# Crystals of space group Imm2 that contain tellurium and their calculated transverse speed of sound and longitudinal speed of sound

PET-MAD-S 1.6 calculations with UPET 0.3.1 were performed for 15 crystals of space group Imm2 that contain tellurium, and the resulting transverse speed of sound and longitudinal speed of sound are given in the table.

| crystal | transverse speed of sound (km/s) | longitudinal speed of sound (km/s) |
|---|---|---|
| Zn3Cd4Te7 | 1.72 | 3.35 |
| Mg3Te2Se | 2.02 | 4.03 |
| Hg3Te2Se | 1.23 | 2.69 |
| Mg2Hg3Te4Se | 1.42 | 3.01 |
| Sc8Te3Se5 | 2.75 | 4.98 |
| ZnHg2Te2Se | 1.53 | 3.06 |
| Cu2SiTe3 | 2.06 | 3.94 |
| Zn2Hg3Te4Se | 1.56 | 3.08 |
| Cd3Te2Se | 1.52 | 3.20 |
| Zn3Te2Se | 2.15 | 3.91 |
| PtReTe2S2 | 1.34 | 2.80 |
| ZnHg2Te3 | 1.49 | 2.98 |
| GaInTeS2 | 1.90 | 3.22 |
| TaNbTeC | 2.94 | 5.05 |
| Cu2GeTe3 | 1.94 | 3.73 |

The longitudinal speeds of sound range from 2.69 km/s for Hg3Te2Se to 5.05 km/s for TaNbTeC. A higher longitudinal speed of sound is generally accompanied by a higher transverse speed of sound, although the trend is not strict. One counterexample is found in Mg3Te2Se, whose longitudinal speed of sound is higher than that of Zn3Te2Se (4.03 km/s against 3.91 km/s) while its transverse speed of sound is lower (2.02 km/s against 2.15 km/s).